Calculations with PBE in GPAW 26.7.0 give the maximum atomic spin moment and density of states near the Fermi level of the 11 point defects in crystals that contain aluminium collected in the table. The calculations use structures that had previously been relaxed with PBEsol.

```
crystal     crystal structure                                           defect  max. spin moment of an atom (μB)  DOS within 0.4 eV of the Fermi level (states/eV per atom)
AlCo2Rh                  Pmmm                                           25% Ag                             1.141                                                        1.3
AlFe3                   Fm-3m                       Zn-doped, cell of 32 atoms                             2.268                                                        1.0
Mn3AlC                  Pm-3m                                            25% B                             1.401                                                        0.9
MnAl2Mo3                 P4mm                     Mn vacancy, cell of 23 atoms                             1.017                                                        0.8
AlFeCu3Pd3              P-4m2                                         16.7% Ga                             2.990                                                        0.6
V2Al3As3                  R32                                         16.7% Mg                             1.250                                                        0.6
Al2CoAg                P4/mmm  25% Ge, −2.4% biaxial strain in the (001) plane                             0.546                                                        0.5
Al7Co                   P-6m2                       Cu-doped, cell of 32 atoms                             0.004                                                        0.4
Al4Co2NiAg               Pmmm                                           25% Au                             0.690                                                        0.4
Al4CuRh                  I422                       Mn-doped, cell of 24 atoms                             1.752                                                        0.4
NbAl3                  I4/mmm                                           20% Mn                             2.072                                                        0.2
```

There is no obvious connection here between density of states near the Fermi level and maximum atomic spin moment. The highest density of states near the Fermi level in the table belongs to AlCo2Rh with 25% Ag, at 1.3 states/eV per atom, and the lowest to NbAl3 with 20% Mn, at 0.2 states/eV per atom.